Calculated Debye temperature, elastic constant C11, Young's modulus and elastic constant C33 of 12 crystals that contain tin are collected in the table. All values were obtained with MACE-MPA-0 in MACE.

| crystal | structure | elastic Debye temperature (K) | C11 (GPa) | Young's modulus (GPa) | C33 (GPa) |
|---|---|---|---|---|---|
| HfSnTe4 | I-4 | 104.8 | 16.65 | 16.26 | 17.4 |
| In2Au2SnSb | P-4m2 | 110.1 | 74.18 | 24.52 | 86.7 |
| Cu3Pd3Sn2 | P-6m2 | 264.3 | 158.60 | 104.26 | 192.3 |
| RbSn2Sb3O12 | R-3 | 273.5 | 43.59 | 52.21 | 94.7 |
| Ni6SiGeSn | P-6 | 299.0 | 201.29 | 98.81 | 142.7 |
| Si9Sn5 | R3m | 300.7 | 112.96 | 73.66 | 121.7 |
| Si8SnC | R3m | 396.1 | 124.32 | 81.76 | 151.6 |
| CaSn2PbO6 | P4/mmm | 469.4 | 274.86 | 205.56 | 275.5 |
| Ba2CaSn3O9 | P4/mmm | 487.5 | 257.79 | 203.15 | 260.2 |
| NaLaSn2O6 | P4/mmm | 490.1 | 280.19 | 193.59 | 270.2 |
| Sr2ZrSnO6 | P4/m | 525.0 | 225.14 | 208.81 | 292.8 |
| Si4SnC5 | I-4 | 823.6 | 339.02 | 325.22 | 303.9 |

Of the crystals in the table, Si4SnC5 has the highest Young's modulus (325.22 GPa) and HfSnTe4 the lowest Young's modulus (16.26 GPa). A higher elastic constant C33 is, in most cases, accompanied by a higher Young's modulus. The trend does not hold for Si8SnC and Ni6SiGeSn. Although the elastic constant C33 of Si8SnC is higher (151.6 GPa compared with 142.7 GPa), its Young's modulus is lower, at 81.76 GPa against 98.81 GPa.